# Table of change in volume per atom, distance to the site's neighbours and maximum gap near the Fermi level for point defects in crystals that contain zinc

For 7 point defects in crystals that contain zinc, change in volume per atom, distance to the site's neighbours and maximum gap near the Fermi level were computed at the PBE level with GPAW 26.7.0, as listed below.

| crystal | crystal structure | defect | change in volume (%) | mean distance to neighbours (Å) | max. gap near the Fermi level (eV) |
|---|---|---|---|---|---|
| ZnSiN2 | R3m | 25% B | −5.47 | 1.4417 | 1.323 |
| ZnSiH6 | Imma | O-doped, cell of 32 atoms | −0.12 | 1.6308 | 1.579 |
| Zn2TeSe | P3m1 | P-doped, cell of 36 atoms | −0.87 | 2.3447 | 0.658 |
| ZnS | P6_3mc | 6.25% Ga | 1.53 | 2.4568 | 1.611 |
| ZnGa2Te4 | I-4 | Si-doped, cell of 35 atoms | 0.19 | 2.6284 | 0.912 |
| ZnAs | Pbca | 6.25% Ga | 1.01 | 2.6494 | 0.214 |
| ZnTe | wurtzite | 5.56% Ga, +1% biaxial strain in the (0001) plane | 0.32 | 2.7745 | 0.730 |

A larger distance to the site's neighbours tends to go with a larger change in volume per atom in this set. ZnTe with 5.56% Ga and ZnS with 6.25% Ga go against this: ZnTe with 5.56% Ga has the larger distance to the site's neighbours (2.7745 Å against 2.4568 Å), yet its change in volume per atom is smaller, 0.32 % against 1.53 %.